The density of states near the Fermi level and Fermi velocity of 8 crystals of two elements are given below. These values come from calculations with TPSS in VASP. The geometries used here come from an earlier relaxation with PBEsol. The mean atomic mass is not a calculated result. It follows directly from the chemical formula.

```json
[
  {"crystal": "NiB", "structure": "Cmcm", "DOS within 0.2 eV of the Fermi level (states/eV per atom)": 0.28, "mean Fermi velocity (×10⁵ m/s)": 4.93, "mean atomic mass (u)": 35},
  {"crystal": "NbB", "structure": "Cmcm", "DOS within 0.2 eV of the Fermi level (states/eV per atom)": 0.24, "mean Fermi velocity (×10⁵ m/s)": 6.09, "mean atomic mass (u)": 52},
  {"crystal": "NbN", "structure": "wurtzite", "DOS within 0.2 eV of the Fermi level (states/eV per atom)": 0.28, "mean Fermi velocity (×10⁵ m/s)": 3.32, "mean atomic mass (u)": 53},
  {"crystal": "NbN", "structure": "rock salt", "DOS within 0.2 eV of the Fermi level (states/eV per atom)": 0.47, "mean Fermi velocity (×10⁵ m/s)": 8.39, "mean atomic mass (u)": 53},
  {"crystal": "NaGe2", "structure": "CdI2 type", "DOS within 0.2 eV of the Fermi level (states/eV per atom)": 0.44, "mean Fermi velocity (×10⁵ m/s)": 5.11, "mean atomic mass (u)": 56},
  {"crystal": "MnCo", "structure": "WC type", "DOS within 0.2 eV of the Fermi level (states/eV per atom)": 1.30, "mean Fermi velocity (×10⁵ m/s)": 3.17, "mean atomic mass (u)": 57},
  {"crystal": "ScIn3", "structure": "Cu3Au type", "DOS within 0.2 eV of the Fermi level (states/eV per atom)": 0.48, "mean Fermi velocity (×10⁵ m/s)": 6.40, "mean atomic mass (u)": 97},
  {"crystal": "PtRe", "structure": "Pmma", "DOS within 0.2 eV of the Fermi level (states/eV per atom)": 0.88, "mean Fermi velocity (×10⁵ m/s)": 3.69, "mean atomic mass (u)": 191}
]
```

Look at the column for the Fermi velocity. Its largest entry, 8.39 ×10⁵ m/s, is that of NbN (rock salt). Its smallest entry, 3.17 ×10⁵ m/s, is that of MnCo. Now we compare the Fermi velocity with the density of states near the Fermi level. In this table, no clear relation between them can be seen.